Computed transverse speed of sound, basal-plane lattice thermal conductivity at 300 K and elastic constant C12 for a set of crystals of space group I-4

Below are 12 crystals of space group I-4 with their transverse speed of sound, basal-plane lattice thermal conductivity at 300 K and elastic constant C12. Every value comes from a PET-MAD-S 1.6 calculation in UPET.

```
crystal,transverse speed of sound (km/s),basal-plane lattice thermal conductivity at 300 K (W/(m K)),C12 (GPa)
LiAlGeO4,3.3,10,35.2
Al2HgTe4,1.8,2,19.3
Al4GaSb5,2.4,33,32.5
ZrHfGe2O8,3.7,12,177.4
HfGe2SnO8,3.3,7,186.4
HgAl2Se4,2.0,2,24.0
Al2HgS4,2.4,3,29.4
Tl2CuAgTe4,1.4,3,36.9
Al4GaP5,4.2,40,47.2
Al4GaN5,5.7,101,105.0
YAl2InN4,3.6,22,126.2
ScAl2InN4,4.2,40,139.7
```

The highest transverse speed of sound belongs to Al4GaN5 (5.7 km/s), the lowest transverse speed of sound to Tl2CuAgTe4 (1.4 km/s). As a rule, though not without exceptions, a higher basal-plane lattice thermal conductivity at 300 K goes with a higher transverse speed of sound in this table. Compare Al4GaSb5 with LiAlGeO4: a higher basal-plane lattice thermal conductivity at 300 K for Al4GaSb5 (33 W/(m K) against 10 W/(m K)) comes with a lower transverse speed of sound (2.4 km/s against 3.3 km/s). For the transverse speed of sound, the mean is 4.5 km/s over the 3 crystals that contain nitrogen and 2.7 km/s over all others.